Calculated work function, surface energy and density of states near the Fermi level of films that contain carbon

Using Quantum ESPRESSO with PBEsol, we calculated the work function, surface energy and density of states near the Fermi level of 6 films that contain carbon. The table summarizes the values.

| crystal | crystal structure | film | work function (eV) | surface energy (J/m²) | DOS within 0.2 eV of the Fermi level (states/eV per atom) |
|---|---|---|---|---|---|
| NbC(10-10) | NiAs type | 8.0 Å | 3.603 | 2.841 | 0.5 |
| Ta2NbC3(001) | Immm | 4.7 Å | 4.279 | 3.834 | 0.7 |
| Si5Ge3C2(100) | Imm2 | 7.0 Å | 4.686 | 1.120 | 0.2 |
| V2PC(11-20) | P6_3/mmc | 6.1 Å | 4.505 | 2.881 | 0.8 |
| Zr3CN2(001) | Immm | 9.8 Å | 2.636 | 2.691 | 0.4 |
| Zr2CO(110) | P4/mmm | 9.2 Å | 2.776 | 1.497 | 0.4 |

The surface energy and the density of states near the Fermi level mostly move in the same direction. A crystal with a higher surface energy usually also has a higher density of states near the Fermi level. One exception: Ta2NbC3(001) has a higher surface energy than V2PC(11-20) (3.834 J/m² against 2.881 J/m²), while the density of states near the Fermi level of Ta2NbC3(001) is lower (0.7 states/eV per atom against 0.8 states/eV per atom).

At the upper end of the surface energy values is Ta2NbC3(001), with 3.834 J/m². At the lower end is Si5Ge3C2(100), with 1.120 J/m². NbC(10-10) and V2PC(11-20) have nearly the same surface energy (2.841 J/m² and 2.881 J/m²), yet their values of density of states near the Fermi level differ clearly: 0.5 states/eV per atom and 0.8 states/eV per atom.